**A table of effective electron mass and effective hole mass for crystals of space group Pm**

For 6 crystals of space group Pm we list here the effective electron mass and effective hole mass, which were obtained from calculations with vdW-DF-C09, carried out in SIESTA. The geometries on which these values rest were obtained earlier by relaxation with r2SCAN. Of the quantities in the table, only the mean atomic mass is not a calculated result, being given by the formula of each crystal.

| crystal | electron mass (mₑ) | mean atomic mass (u) | hole mass (mₑ) |
|---|---|---|---|
| AlGaB4N6 | 0.4 | 18.7 | 0.79 |
| Al8Sb3As2P3 | 0.3 | 51.5 | 0.25 |
| Al7InSb3As2P3 | 0.3 | 57.0 | 0.23 |
| MgZn3S4 | 0.2 | 43.6 | 0.47 |
| MgHg3S4 | 0.1 | 94.3 | 0.18 |
| MgCd3S4 | 0.2 | 61.2 | 0.44 |

Comparing the mean atomic mass with the effective hole mass, one finds that a higher mean atomic mass goes with a smaller effective hole mass in most of the table. A departure from this tendency is seen for MgCd3S4 and Al8Sb3As2P3. Of the two, MgCd3S4 has the higher mean atomic mass, 61.2 u compared with 51.5 u, whereas its effective hole mass, 0.44 mₑ, is larger than the 0.25 mₑ of Al8Sb3As2P3. The largest effective hole mass in the table belongs to AlGaB4N6 and the smallest to MgHg3S4, the two values being 0.79 mₑ and 0.18 mₑ.